For 11 crystals of space group P6_3/mmc, the table gives the Young's modulus and formation energy that GPAW yields at the PBE level.

```
crystal  Young's modulus (GPa)  formation energy (eV/atom)
HfC                        199                      -0.715
ScN                        186                      -1.813
TiAs                       180                      -0.924
YN                         139                      -1.630
NaNbS2                     122                      -1.258
BaAl2P2                     98                      -0.679
AlInS3                      84                      -0.732
CdSe                        39                      -0.522
Na3As                       33                      -0.421
ScSb                        33                      -0.741
AlInTe3                     30                      -0.193
```

The formation energy reaches its maximum for AlInTe3 (-0.193 eV/atom) and its minimum for ScN (-1.813 eV/atom). Crystals with a higher Young's modulus mostly have a lower formation energy.

One exception involves HfC and NaNbS2. The Young's modulus of HfC is higher (199 GPa against 122 GPa), but its formation energy is higher (-0.715 eV/atom against -1.258 eV/atom). BaAl2P2 and ScSb likewise break the pattern. BaAl2P2 shows the higher Young's modulus, 98 GPa compared with 33 GPa, but its formation energy is higher, at -0.679 eV/atom compared with -0.741 eV/atom for ScSb.